# Table of band gap, density and degree of spin polarisation near the Fermi level for crystals of space group R3 that contain oxygen

Below are band gap, density and degree of spin polarisation near the Fermi level for 7 crystals of space group R3 that contain oxygen. All numbers come from PBE calculations run in GPAW.

| crystal | band gap (eV) | density (g/cm³) | degree of spin polarisation (%) |
|---|---|---|---|
| Mn3CrO6 | 0.00 | 5.2 | 100 |
| V3CrO6 | 0.00 | 5.0 | 6 |
| TiAl3O6 | 0.00 | 4.0 | 100 |
| CdCuGe2O6 | 0.00 | 6.3 | 100 |
| TiIn3O6 | 0.00 | 6.4 | 48 |
| VAl2BiO6 | 0.00 | 6.4 | 100 |
| Mn2CoSnO6 | 0.00 | 5.9 | 100 |

Plotted against each other, degree of spin polarisation near the Fermi level and density show no clear pattern for these crystals.

Usually PBE gives band gaps below the measured ones.